Crystals that contain tin, computed effective electron mass and density

The table lists the effective electron mass and density of 16 crystals that contain tin, calculated with revTPSS in VASP.

| crystal | structure | electron mass (mₑ) | density (g/cm³) |
|---|---|---|---|
| Si2SnO6 | C2 | 0.585 | 3.48 |
| Mg4SiSnO8 | P3m1 | 0.406 | 3.87 |
| MgCdSnO3 | Pmm2 | 0.382 | 4.83 |
| Si3SnO8 | C2/m | 0.348 | 5.14 |
| ZrGe2SnO6 | R3m | 0.695 | 5.34 |
| TiGe2SnO6 | P4/mmm | 0.275 | 5.50 |
| ZnCdSnO3 | Pmm2 | 0.388 | 5.53 |
| SnSiO4 | Pmmm | 0.243 | 5.65 |
| Zn2Hg2SnS5 | Imm2 | 0.333 | 5.73 |
| SnSiO4 | I4_1/a | 0.257 | 5.97 |
| BaAl2SnO6 | I-42m | 0.231 | 6.14 |
| SrSnO3 | cubic perovskite | 0.184 | 6.15 |
| La2Sn2O7 | Fd-3m | 0.331 | 6.70 |
| GeSnO4 | I4_1/a | 0.146 | 6.73 |
| HfSnO4 | I4_1/a | 0.357 | 8.86 |
| SnPbO3 | cubic perovskite | 0.242 | 8.99 |

In most cases, the density is lower where the effective electron mass is larger. One case against the trend: for HfSnO4 the effective electron mass is 0.357 mₑ and the density is 8.86 g/cm³, for SnSiO4 (Pmmm) the effective electron mass is 0.243 mₑ and the density is 5.65 g/cm³. The larger effective electron mass here comes with the higher density.

For ZrGe2SnO6 the effective electron mass is 0.695 mₑ, the largest effective electron mass listed. For GeSnO4 it is 0.146 mₑ, the smallest effective electron mass listed. Although SnSiO4 (Pmmm) and SnPbO3 are close in effective electron mass (0.243 mₑ and 0.242 mₑ), the density of SnSiO4 (Pmmm) is 5.65 g/cm³ and that of SnPbO3 is 8.99 g/cm³.

Whether each crystal can actually be made is not settled by these calculations. Some are known only on paper.